Calculated maximum gap near the Fermi level, maximum shift of a host atom, defect formation energy and outward shift of the neighbours of point defects in crystals that contain germanium

Listed below are 12 point defects in crystals that contain germanium with their maximum gap near the Fermi level, maximum shift of a host atom, defect formation energy and outward shift of the neighbours, as computed with r2SCAN in the unnamed code.

| crystal | crystal structure | defect | max. gap near the Fermi level (eV) | max. shift of a host atom (Å) | defect formation energy (eV) | mean outward shift of neighbours (Å) |
|---|---|---|---|---|---|---|
| In2SiGeO7 | Cm | O vacancy (site 2 of 5), cell of 32 atoms | 2.7 | 0.704 | 3.65 | -0.16 |
| CsGeI3 | R3m | I vacancy, cell of 44 atoms | 1.2 | 0.381 | 2.46 | 0.24 |
| Si4GeSnC4 | I-4 | Si-on-Sn antisite, cell of 40 atoms | 1.3 | 0.220 | -0.97 | -0.22 |
| Zr3GeO8 | I-42m | Zr-on-Ge antisite, cell of 48 atoms | 4.6 | 0.206 | -4.77 | 0.21 |
| Si5Ge4Sn | Imm2 | Si-on-Sn antisite, cell of 50 atoms | 0.4 | 0.180 | -0.40 | -0.18 |
| Si2Ge3Sn | I-4m2 | Sn-on-Si antisite, +1% biaxial strain in the (001) plane, cell of 54 atoms | 0.4 | 0.180 | 0.07 | 0.16 |
| Si7Ge4Sn | Cm | Sn-on-Si antisite (site 7 of 7), cell of 24 atoms | 0.4 | 0.177 | 0.38 | 0.14 |
| TiPtGe | R3m | Pt-on-Ge antisite, −0.5% biaxial strain in the (111) plane, cell of 24 atoms | 0.4 | 0.171 | 2.34 | 0.10 |
| Si3Ge3N8 | Imm2 | N vacancy (site 2 of 4), cell of 27 atoms | 1.5 | 0.127 | 3.55 | 0.01 |
| ZrSi2Ge2SnN8 | Pm | Si-on-Ge antisite (site 2 of 2), cell of 28 atoms | 2.4 | 0.102 | -2.34 | -0.08 |
| Si3GeO8 | Immm | Ge-on-Si antisite (site 2 of 2), cell of 48 atoms | 4.8 | 0.077 | 3.32 | 0.07 |
| SiGe | Cm | Ge-on-Si antisite (site 6 of 6), cell of 48 atoms | 0.8 | 0.041 | 0.05 | 0.04 |

The outward shift of the neighbours ranges from -0.22 Å for the Si-on-Sn antisite in Si4GeSnC4 to 0.24 Å for the I vacancy in CsGeI3. The values show no systematic dependence of the outward shift of the neighbours on the maximum gap near the Fermi level. Averaged over the 9 crystals that contain silicon, the outward shift of the neighbours is -0.02 Å. Over the other crystals it is 0.18 Å. The defects considered are neutral. Their energies are given with respect to exchange of atoms with the pure elements.